Crystals of space group Pmma that contain oxygen: calculated band gaps

Using VASP with r2SCAN, band gaps were calculated for 14 crystals of space group Pmma that contain oxygen. The table gives the results. All calculations start from structures relaxed with PBE. Mean atomic mass follows from the chemical formula alone and is given for comparison.

| crystal | mean atomic mass (u) | band gap (eV) |
|---|---|---|
| HgPbO2 | 109.9 | 0.000 |
| CaPbO2 | 69.8 | 1.870 |
| TaWO5 | 63.5 | 0.000 |
| HfSnO4 | 60.2 | 3.405 |
| RuWO5 | 52.1 | 0.000 |
| WMoO6 | 47.0 | 0.460 |
| LaLuAl2O6 | 46.4 | 4.780 |
| HfSiO4 | 45.1 | 4.800 |
| WSeO6 | 44.9 | 0.000 |
| LuYAl2O6 | 41.4 | 5.094 |
| TeSeO6 | 37.8 | 0.000 |
| LuScAl2O6 | 37.0 | 4.224 |
| ZrSiO4 | 30.6 | 4.665 |
| CrSeO6 | 28.4 | 0.000 |

Averaged over the 3 crystals that contain lutetium, the band gap is 4.699 eV, against 1.382 eV for the rest. No clear relation between band gap and mean atomic mass shows up in this table.